Calculated layer spacing and interlayer binding energy are tabulated for 8 sheets that contain gallium. Calculations were done with PET-MAD-S 1.6+D3(BJ) in UPET.

| crystal | form | layer spacing (Å) | binding energy of the two layers (J/m²) |
|---|---|---|---|
| GaS | turned 180°, S over a hollow | 7.69 | 0.293 |
| GaInS2 | turned 180°, S over Ga | 7.97 | 0.306 |
| GaSe | turned 180°, Se over a hollow | 7.98 | 0.292 |
| GaInSeS | turned 180°, S over Ga | 8.09 | 0.299 |
| Ga2TeSe | turned 180°, Se over Ga | 8.23 | 0.287 |
| GaInTe2 | turned 180°, Te over Ga | 8.70 | 0.269 |
| GaInSe2 | parallel, Se over Se | 8.92 | 0.168 |
| GaSbSe2S | parallel, Se over S | 9.94 | 0.214 |

A higher interlayer binding energy mostly goes with a smaller layer spacing here. Compare GaInS2 (interlayer binding energy 0.306 J/m², layer spacing 7.97 Å) with GaS (interlayer binding energy 0.293 J/m², layer spacing 7.69 Å). GaInS2 has the higher interlayer binding energy, yet the larger layer spacing. The interlayer binding energy ranges from 0.168 J/m² for GaInSe2 to 0.306 J/m² for GaInS2.